# Calculated density of states near the Fermi level and mean nearest-neighbour distance for films that contain nitrogen

We calculated the density of states near the Fermi level and mean nearest-neighbour distance of 7 films that contain nitrogen with PBE, using GPAW. The results are listed below.

| crystal | crystal structure | film | DOS within 0.2 eV of the Fermi level (states/eV per atom) | mean nearest-neighbour distance (Å) |
|---|---|---|---|---|
| WSiN2(11-20) | P3m1 | 8.7 Å | 0.1 | 1.838 |
| ZnSnN2(11-20) | P-6m2 | 3.7 Å | 0.2 | 2.036 |
| ZrN(001) | rock salt | 11.5 Å | 0.3 | 2.248 |
| Ti2NbN3(001) | I4/mmm | 6.5 Å | 0.4 | 2.093 |
| NbN(10-10) | NiAs type | 10.3 Å | 0.5 | 2.165 |
| Ti2NCl(11-20) | P-6m2 | 7.5 Å | 0.8 | 2.165 |
| Cs4NF(010) | C2/m | 6.8 Å | 1.0 | 2.696 |

Crystals with a larger mean nearest-neighbour distance mostly have a higher density of states near the Fermi level as well. The tendency does not hold for ZrN(001) and NbN(10-10). Although ZrN(001) has a larger mean nearest-neighbour distance (2.248 Å against 2.165 Å), its density of states near the Fermi level of 0.3 states/eV per atom is lower than the 0.5 states/eV per atom of NbN(10-10). Cs4NF(010) has the largest mean nearest-neighbour distance in the table, 2.696 Å, and WSiN2(11-20) has the smallest mean nearest-neighbour distance, 1.838 Å.